### A computational survey of elastic constant C12 and maximum zone-centre phonon frequency without LO shift in crystals that contain lead

For 10 crystals that contain lead, the table lists the elastic constant C12 and maximum zone-centre phonon frequency without LO shift as computed with r2SCAN. I ran all calculations in the unnamed plane-wave code.

| crystal | structure | C12 (GPa) | max. phonon at Γ, no LO shift (cm⁻¹) |
|---|---|---|---|
| Pb6TeSe5 | P3m1 | 49.56 | 149.49 |
| CdPbAs2 | I-42d | 40.53 | 199.04 |
| SnPbO3 | cubic perovskite | 104.13 | 683.90 |
| RhPb | NiAs type | 111.56 | 179.22 |
| SiPbC2 | P3m1 | 79.60 | 805.17 |
| TaAlPb2O6 | Fm-3m | 139.38 | 832.82 |
| ThPb3 | Cu3Au type | 56.75 | 102.57 |
| Cs2GePbI6 | Fm-3m | 6.41 | 123.93 |
| WPbO4 | I4_1/amd | 33.48 | 954.39 |
| TaPbS2 | P6_3/mmc | 56.41 | 391.13 |

Within this table, the elastic constant C12 and the maximum zone-centre phonon frequency without LO shift appear to be unrelated. The 3 crystals that contain oxygen have a mean elastic constant C12 of 92.33 GPa, against 57.26 GPa for the rest.